Here we list lattice parameter a and density for 7 crystals of space group Fm-3m that contain sodium. The calculations used PBEsol and were run in VASP. Mean atomic mass comes from the chemical formula, not from the calculations.

\begin{tabular}{lrrr}
\hline
crystal & a (Å) & mean atomic mass (u) & density (g/cm³) \\
\hline
NaHg3 & 7.194 & 156.2 & 11.15 \\
Na3Ga & 7.526 & 34.7 & 2.16 \\
NaMoH6 & 7.886 & 15.6 & 1.69 \\
Na3AsF6 & 8.387 & 25.8 & 2.90 \\
Na2GaTlF6 & 8.842 & 43.4 & 4.17 \\
K3Na & 9.879 & 35.1 & 0.97 \\
Cs2NaScCl6 & 10.422 & 54.6 & 3.21 \\
\hline
\end{tabular}

The density does not follow the lattice parameter a in any clear way in these data. Cs2NaScCl6 has the largest lattice parameter a in the table, 10.422 Å. NaHg3 has the smallest lattice parameter a, 7.194 Å.